Formation energy, lattice parameter a and density of selected crystals of space group Fmmm that contain tungsten

For 11 crystals of space group Fmmm that contain tungsten, the formation energy, lattice parameter a and density given below were computed with SevenNet 0.13.0 at the SevenNet-0 level. The mean atomic mass is fixed by the chemical formula and therefore does not depend on the calculations.

| crystal | formation energy (eV/atom) | a (Å) | density (g/cm³) | mean atomic mass (u) |
|---|---|---|---|---|
| WMo2 | -0.022 | 3.1597 | 13.0 | 125.2 |
| W5Mo2 | -0.013 | 3.1747 | 16.3 | 158.7 |
| TaW6 | -0.064 | 3.2090 | 18.5 | 183.4 |
| Nb2W | -0.102 | 3.2493 | 11.5 | 123.2 |
| NbW2 | -0.125 | 3.2555 | 15.1 | 153.5 |
| Ta2W | -0.112 | 3.2635 | 17.2 | 181.9 |
| VW2Si6 | -0.436 | 4.5366 | 8.1 | 65.2 |
| W2MoSi6 | -0.466 | 4.5673 | 8.5 | 70.2 |
| TaW2Si6 | -0.398 | 4.6167 | 9.4 | 79.7 |
| NbW2Si6 | -0.419 | 4.6243 | 8.2 | 69.9 |
| ReWB | -0.307 | 4.7484 | 17.3 | 127.0 |

Crystals with a larger lattice parameter a tend to have a lower formation energy. One departure from the trend concerns ReWB and VW2Si6: the lattice parameter a of ReWB is larger (4.7484 Å versus 4.5366 Å), yet its formation energy (-0.307 eV/atom) is higher than that of VW2Si6 (-0.436 eV/atom). For the 4 entries that contain silicon, the mean lattice parameter a amounts to 4.5862 Å, as against 3.4372 Å for the rest.